Calculations with r2SCAN+D3(BJ), run in VASP 6.6.1, provide the ionisation energy, band gap and electron affinity of the 8 films with (11-20) faces below. The crystal structures come from an earlier relaxation with a different method, r2SCAN.

| crystal | crystal structure | film | ionisation energy (eV) | band gap (eV) | electron affinity (eV) |
|---|---|---|---|---|---|
| Hg2TeS(11-20) | R3m | 8.8 Å | 5.39 | 0.995 | 4.398 |
| Li2HCl(11-20) | R-3m | 5.0 Å | 5.33 | 3.988 | 1.345 |
| AlInSbP(11-20) | R3m | 6.4 Å | 5.31 | 0.667 | 4.643 |
| MgGeN2(11-20) | R3m | 4.8 Å | 5.31 | 0.987 | 4.322 |
| Ga3In2As4P(11-20) | R3m | 8.2 Å | 5.26 | 1.410 | 3.849 |
| AlGaSbAs(11-20) | R3m | 8.3 Å | 5.15 | 1.127 | 4.019 |
| GaInSbP(11-20) | P3m1 | 8.4 Å | 5.04 | 1.199 | 3.839 |
| Ca2PI(11-20) | R-3m | 17.2 Å | 3.95 | 1.715 | 2.236 |

As a rule, the electron affinity is smaller where the band gap is larger, with some exceptions. Hg2TeS(11-20) runs against this trend. Its band gap is larger than that of MgGeN2(11-20) (0.995 eV against 0.987 eV), yet its electron affinity is larger (4.398 eV against 4.322 eV). No crystal here exceeds AlInSbP(11-20) in electron affinity (4.643 eV), and none falls below Li2HCl(11-20) (1.345 eV).